Crystals of space group P-3m1 that contain nitrogen and their lattice parameter a, density and formation energy

The lattice parameter a, density and formation energy shown here for 10 crystals of space group P-3m1 that contain nitrogen were obtained by calculation, with WC as the method and SIESTA as the program.

```
crystal,a (Å),density (g/cm³),formation energy (eV/atom)
TaNbN2,2.91,11.693,-1.3794
Hf3Nb2MoN6,3.15,11.396,-1.6598
Zr4Sn2CN,3.32,7.486,-1.1481
Hf3Nb2SiN6,3.08,10.780,-1.5127
Zr2RuN3,3.28,8.170,-1.4190
Zr2TaN3,3.19,9.800,-1.8812
Hf3TiNb2N6,3.13,10.870,-1.9254
TaWN2,2.87,15.750,-0.9663
Hf2TiN3,3.14,11.450,-2.1618
Zr2NbN3,3.20,7.644,-1.9066
```

- Of all the crystals listed, TaWN2 has the highest formation energy (-0.9663 eV/atom) and Hf2TiN3 the lowest (-2.1618 eV/atom).
- Knowing the lattice parameter a of a crystal in this table tells us little about its formation energy.
- By lattice parameter a alone, Hf3Nb2MoN6 (3.15 Å) and Hf2TiN3 (3.14 Å) are hard to tell apart. Their formation energies, -1.6598 eV/atom and -2.1618 eV/atom, are clearly different.
- The 4 crystals that contain hafnium have a mean formation energy of -1.8149 eV/atom, the others one of -1.4501 eV/atom.